### Summary: band gap, mean nearest-neighbour distance and density of crystals of space group R-3m that contain copper

Using SIESTA with AM05, I calculated the band gap, mean nearest-neighbour distance and density of 11 crystals of space group R-3m that contain copper, and these are the values.

```json
[
  {"crystal": "GaCuO2", "band gap (eV)": 0.886, "mean nearest-neighbour distance (Å)": 1.89, "density (g/cm³)": 6.2},
  {"crystal": "Ba2CuClO2", "band gap (eV)": 2.472, "mean nearest-neighbour distance (Å)": 2.31, "density (g/cm³)": 4.5},
  {"crystal": "AlCu", "band gap (eV)": 0.000, "mean nearest-neighbour distance (Å)": 2.59, "density (g/cm³)": 5.7},
  {"crystal": "InCuO2", "band gap (eV)": 0.292, "mean nearest-neighbour distance (Å)": 1.93, "density (g/cm³)": 6.3},
  {"crystal": "YCuO2", "band gap (eV)": 2.703, "mean nearest-neighbour distance (Å)": 1.93, "density (g/cm³)": 5.0},
  {"crystal": "CuScO2", "band gap (eV)": 2.319, "mean nearest-neighbour distance (Å)": 1.90, "density (g/cm³)": 4.6},
  {"crystal": "CuAuO2", "band gap (eV)": 0.000, "mean nearest-neighbour distance (Å)": 1.90, "density (g/cm³)": 8.6},
  {"crystal": "CuPt", "band gap (eV)": 0.000, "mean nearest-neighbour distance (Å)": 2.63, "density (g/cm³)": 16.2},
  {"crystal": "NiCu", "band gap (eV)": 0.000, "mean nearest-neighbour distance (Å)": 2.47, "density (g/cm³)": 9.5},
  {"crystal": "Cu3AgO2", "band gap (eV)": 0.673, "mean nearest-neighbour distance (Å)": 1.90, "density (g/cm³)": 6.7},
  {"crystal": "AlCuO2", "band gap (eV)": 1.929, "mean nearest-neighbour distance (Å)": 1.87, "density (g/cm³)": 5.1}
]
```

Most crystals with a higher density have a smaller band gap. One exception is Cu3AgO2: its density is higher than that of AlCu (6.7 g/cm³ against 5.7 g/cm³), yet its band gap is larger (0.673 eV against 0.000 eV). In the series AlCuO2 1.929 eV, GaCuO2 0.886 eV, InCuO2 0.292 eV, where one element moves down a group, the band gap falls at each step. With AM05, calculated band gaps usually come out smaller than measured values.